Calculation of Debye temperature, estimated Vickers hardness, bulk modulus and mean nearest-neighbour distance for crystals of space group Amm2

Listed below are the Debye temperature, estimated Vickers hardness, bulk modulus and mean nearest-neighbour distance of 10 crystals of space group Amm2. All values were calculated at the PET-OMat-S level, with UPET 0.3.1 used throughout.

| crystal | elastic Debye temperature (K) | estimated Vickers hardness (GPa) | bulk modulus (GPa) | mean nearest-neighbour distance (Å) |
|---|---|---|---|---|
| In4SbAs3 | 215.2 | 3 | 44.5 | 2.70 |
| GaIn3As4 | 245.0 | 4 | 50.3 | 2.59 |
| Al3GaSb3As | 284.2 | 4 | 50.7 | 2.60 |
| Ga4SbAs3 | 290.7 | 5 | 53.6 | 2.51 |
| Al4SbAs2P | 363.5 | 5 | 63.3 | 2.46 |
| Si5GeSn2 | 374.8 | 6 | 65.6 | 2.44 |
| Al2Ga2AsP3 | 429.0 | 7 | 74.6 | 2.39 |
| AlB3P4 | 781.4 | 13 | 122.6 | 2.03 |
| GaIn3N4 | 420.7 | 10 | 126.4 | 2.08 |
| AlB3N4 | 1343.6 | 31 | 295.9 | 1.61 |

The extremes of the bulk modulus are given by AlB3N4 with 295.9 GPa at the upper end and by In4SbAs3 with 44.5 GPa at the lower end. A higher estimated Vickers hardness is, in most cases, accompanied by a higher bulk modulus. A departure from this tendency is seen for AlB3P4 and GaIn3N4. Although the estimated Vickers hardness of AlB3P4 (13 GPa) is higher than that of GaIn3N4 (10 GPa), its bulk modulus is lower, at 122.6 GPa against 126.4 GPa. A mean bulk modulus of 56.2 GPa is obtained for the 6 crystals that contain arsenic, compared with 152.6 GPa for the rest.